For 9 crystals that contain silicon, I computed the mean nearest-neighbour distance and density of states near the Fermi level with GPAW at the PBE level, and the results are collected in the following table.

```
crystal,structure,mean nearest-neighbour distance (Å),DOS within 0.2 eV of the Fermi level (states/eV per atom)
Zr3HfSi2Ge2,Pm,2.66,0.23
Cu3Si,Fm-3m,2.52,0.23
Ba2VSiO6,P4/mmm,2.07,0.27
TaMo2Si6,C222,2.56,0.30
Mn2GaAg4Si,R-3m,2.76,0.33
LaOs2Si2,I4/mmm,2.59,0.52
LaFePtSi2,I-4m2,2.56,0.57
YCo2Si2,I4/mmm,2.43,0.57
HfTi2NbSi4,Pmm2,2.63,0.59
```

The mean nearest-neighbour distance is largest for Mn2GaAg4Si and smallest for Ba2VSiO6, with values of 2.76 Å and 2.07 Å. Sorting the crystals by mean nearest-neighbour distance does not bring their densities of states near the Fermi level into any recognizable pattern.